## Results for crystals of space group P4/mmm that contain germanium: lattice parameter c and electron mean free path at 300 K

Calculations with r2SCAN in the unnamed code were carried out for 6 crystals of space group P4/mmm that contain germanium. The table gives the resulting lattice parameter c and electron mean free path at 300 K. The mean atomic mass is obtained from the composition and does not depend on the calculations.

```
crystal    c (Å)  mean atomic mass (u)  electron mean free path at 300 K (nm)
HfNbGe2   5.3213                 104.2                                      3
TiRu2Ge   5.9451                  80.7                                     12
ZrHfSiGe  5.4054                  92.6                                     13
ZrTaGe2   5.3211                 104.4                                      3
TiVGe2    5.0725                  61.0                                      2
HfRu2Ge   6.0856                 113.3                                     14
```

In general, the lattice parameter c is larger where the electron mean free path at 300 K is longer, with some exceptions. Not every pair follows the trend, however. ZrHfSiGe has a longer electron mean free path at 300 K than TiRu2Ge, with 13 nm compared with 12 nm, but its lattice parameter c of 5.4054 Å is smaller than the 5.9451 Å of TiRu2Ge. No crystal in the table exceeds the electron mean free path at 300 K of HfRu2Ge, which is 14 nm, and none falls below that of TiVGe2, which is 2 nm.